## Surface energy and band gap of films that contain carbon

Values of surface energy and band gap for 11 films that contain carbon. They were calculated in the unnamed code with r2SCAN+D3(BJ)-ATM.

```
crystal,crystal structure,film,surface energy (J/m²),band gap (eV)
HC2N3(110),Cmc2_1,11.6 Å,0.5,3.4
Na5LiC6(010),Imm2,6.1 Å,0.5,3.9
KSrCO3F(11-20),P-6m2,5.2 Å,0.6,4.2
KCaCO3F(11-20),P-6m2,7.7 Å,0.6,4.6
ZrZnAgC2(100),I-4m2,6.1 Å,1.0,0.0
Si2GeSnC2(11-20),P3m1,7.1 Å,1.2,0.3
Hf2CN4(10-11),P-3m1,14.2 Å,1.2,3.0
Ti3MoSi2C6(100),C2,14.5 Å,1.7,0.0
HfTaNbC3(110),I4mm,9.0 Å,1.8,0.0
ZrTiC2(110),P4/mmm,11.4 Å,1.8,0.0
Ti2CN(11-20),R-3m,6.0 Å,3.7,0.0
```

Crystals that contain titanium number 3. On average their surface energy is 2.4 J/m². For the remaining crystals it is 0.9 J/m². The surface energy mostly runs against the band gap. A larger band gap tends to mean a lower surface energy. Compare KSrCO3F(11-20) with HC2N3(110). KSrCO3F(11-20) has the larger band gap (4.2 eV against 3.4 eV), but its surface energy is higher (0.6 J/m² against 0.5 J/m²).